Results for point defects in crystals that contain strontium: maximum atomic spin moment and gap between filled and empty levels

The table below lists maximum atomic spin moment and gap between filled and empty levels for 16 point defects in crystals that contain strontium, all calculated with HSE06 in VASP. The crystal structures had been relaxed beforehand with PBEsol.

| crystal | crystal structure | defect | max. spin moment of an atom (μB) | gap between filled and empty levels (eV) |
|---|---|---|---|---|
| Ba2SrTi3O9 | Amm2 | Ba vacancy, cell of 29 atoms | 0.416 | 0.00 |
| NaSrAs | P-62m | Se-doped, cell of 27 atoms | 0.014 | 0.00 |
| SrGa2Te2Se2 | Cccm | Ga vacancy, cell of 27 atoms | 0.172 | 0.00 |
| SrMg2Sb2 | P-3m1 | close pair of Al dopants, cell of 30 atoms | 0.000 | 0.00 |
| BaSr2O3 | P-3m1 | Sr vacancy, cell of 23 atoms | 0.272 | 0.09 |
| Ba5SrO6 | C2/m | Ba vacancy (site 1 of 3), cell of 23 atoms | 0.440 | 0.26 |
| SrF2 | I4/mmm | Sr vacancy, −2.25% biaxial strain in the (001) plane, cell of 23 atoms | 0.217 | 0.37 |
| SrLa2P2Cl2 | Cc | La vacancy (site 2 of 2), cell of 27 atoms | 0.108 | 0.39 |
| Sr6HfO8 | Fm-3m | 12.5% Br | 0.026 | 0.53 |
| Sr2SbCl | P3m1 | Sr vacancy (6-fold site), cell of 35 atoms | 0.227 | 0.56 |
| SrCu2S2 | I4/mmm | H interstitial, cell of 46 atoms | 0.133 | 0.82 |
| SrBi2Te4 | – | Bi vacancy, sheet, cell of 27 atoms | 0.461 | 0.88 |
| SrLi2Nb2O7 | Cmcm | N-doped, cell of 24 atoms | 0.514 | 1.04 |
| Sr2ZrTiO6 | I4/m | 16.7% F | 0.830 | 1.29 |
| SrTi2PbO6 | P4mm | 16.7% Cl | 0.842 | 1.57 |
| SrTiO3 | I4/mcm | Ru-doped, cell of 40 atoms | 3.409 | 2.08 |

Of all the crystals listed, Ru-doped SrTiO3 has the largest maximum atomic spin moment (3.409 μB) and SrMg2Sb2 (close pair of Al dopants) the smallest (0.000 μB). In most cases a larger gap between filled and empty levels goes along with a larger maximum atomic spin moment. Compare Sr6HfO8 with 12.5% Br with the Ba vacancy in Ba2SrTi3O9: Sr6HfO8 with 12.5% Br has the larger gap between filled and empty levels, 0.53 eV against 0.00 eV, and still its maximum atomic spin moment is smaller, 0.026 μB against 0.416 μB.